Phosphorus-doped crystals that contain germanium: substitution energy, distance to the site's neighbours and maximum gap near the Fermi level

We calculated the substitution energy, distance to the site's neighbours and maximum gap near the Fermi level of 13 phosphorus-doped crystals that contain germanium with PBE, using GPAW. The results are summarized in the table.

| crystal | crystal structure | defect | substitution energy (eV) | mean distance to neighbours (Å) | max. gap near the Fermi level (eV) |
|---|---|---|---|---|---|
| GeO2 | P4_2/mnm | P-doped, cell of 24 atoms | 6.4 | 2.2167 | 0.419 |
| GeSe2 | I-42d | P-doped, cell of 24 atoms | 1.5 | 2.3533 | 1.020 |
| Si5GeSnC5 | R3 | P-doped, cell of 24 atoms | 1.0 | 1.7986 | 0.904 |
| GeBi2Te4 | – | P-doped, sheet, cell of 28 atoms | 1.0 | 2.7289 | 0.608 |
| Ge3TeSeS | Cm | P-doped, cell of 24 atoms | 0.9 | 2.5203 | 0.387 |
| Si5Ge3C2 | C2 | P-doped, cell of 30 atoms | 0.6 | 1.8990 | 0.507 |
| Si3Ge2 | C2/m | P-doped, cell of 30 atoms | 0.4 | 2.3855 | 0.548 |
| Si4Ge | R3m | P-doped, cell of 30 atoms | 0.4 | 2.3665 | 0.478 |
| SiGe | Pm | P-doped, cell of 32 atoms | 0.4 | 2.4127 | 0.240 |
| Si7Ge3 | R3m | P-doped, cell of 30 atoms | 0.3 | 2.3520 | 0.439 |
| Si9Ge | R3m | P-doped, cell of 40 atoms | 0.2 | 2.3702 | 0.260 |
| Si13Ge3 | Cm | P-doped, cell of 32 atoms | 0.2 | 2.3718 | 0.202 |
| Si7Ge | Pm | P-doped, cell of 32 atoms | 0.2 | 2.3561 | 0.365 |

- At 1.020 eV, the maximum gap near the Fermi level of P-doped GeSe2 is the largest in the set. At the other end is P-doped Si13Ge3, with 0.202 eV.
- Crystals with a larger maximum gap near the Fermi level tend to have a higher substitution energy as well.
- Compare P-doped Si3Ge2 with P-doped GeO2: the maximum gap near the Fermi level is 0.548 eV for P-doped Si3Ge2 and 0.419 eV for P-doped GeO2, so P-doped Si3Ge2 has the larger maximum gap near the Fermi level. Its substitution energy, however, is lower, 0.4 eV against 6.4 eV.